## Computed volume per atom, band gap and formation energy for crystals that contain indium

We calculated the volume per atom, band gap and formation energy of 12 crystals that contain indium with PBE+D3 in CP2K 2026.2. The results are collected in the table.

| crystal | structure | volume per atom (Å³) | band gap (eV) | formation energy (eV/atom) |
|---|---|---|---|---|
| InB6Sb7 | Fmm2 | 24.0 | 0.00 | 0.889 |
| AlGaIn2Se6 | R3 | 23.7 | 0.00 | -0.575 |
| RbInCu2O4 | Amm2 | 14.5 | 0.00 | -0.721 |
| Ga2In2As3P | Pm | 25.5 | 0.00 | -0.300 |
| KInCu2O4 | Amm2 | 13.4 | 0.00 | -0.824 |
| Al2In3SbAs4 | R3m | 27.9 | 0.00 | -0.254 |
| Al7InSb4As2P2 | Cm | 26.2 | 0.70 | -0.307 |
| CsRbIn2BrCl5 | Imm2 | 34.0 | 1.14 | -1.661 |
| In2B3N5 | Imm2 | 9.1 | 1.20 | -0.240 |
| KInSe2 | I-42d | 32.2 | 1.22 | -0.955 |
| InAgCl4 | C2/m | 25.4 | 1.68 | -1.014 |
| Li2GaInO4 | P-3m1 | 12.4 | 2.04 | -1.729 |

A plot of the volume per atom against the formation energy would show no clear trend for this set. A mean volume per atom of 13.4 Å³ is found for the 3 crystals that contain oxygen, against 25.3 Å³ for the remaining ones.